## Calculated ionisation energy and minimum direct gap of films that contain calcium

This page gathers ionisation energy and minimum direct gap for 9 films that contain calcium. None of these numbers are measured. They come from r2SCAN calculations run in GPAW 26.7.0.

| crystal | crystal structure | film | ionisation energy (eV) | minimum direct gap (eV) |
|---|---|---|---|---|
| CaF2(111) | fluorite | 15.7 Å | 8.49 | 7.827 |
| CaBrCl(110) | P2/m | 7.1 Å | 7.33 | 5.226 |
| CaI2(001) | Pnnm | 4.5 Å | 7.05 | 4.705 |
| CaMoO4(001) | I4_1/a | 8.5 Å | 7.74 | 3.699 |
| Ca2TeSe(11-20) | R3m | 7.1 Å | 5.06 | 2.731 |
| CaC2(001) | I4/mmm | 6.3 Å | 6.15 | 2.722 |
| Ca2PbO4(010) | Pbam | 14.6 Å | 5.17 | 2.206 |
| CaZn2P2(11-20) | P-3m1 | 4.0 Å | 4.70 | 2.064 |
| CaCuSb(11-20) | P6_3/mmc | 8.8 Å | 4.05 | 1.015 |

On the whole, a higher ionisation energy goes with a larger minimum direct gap in this table. Expect some exceptions. Compare CaMoO4(001) with CaBrCl(110): CaMoO4(001) has a higher ionisation energy (7.74 eV versus 7.33 eV), and still its minimum direct gap of 3.699 eV is smaller than the 5.226 eV of CaBrCl(110). Among these crystals, CaF2(111) has the highest ionisation energy (8.49 eV) and CaCuSb(11-20) the lowest (4.05 eV).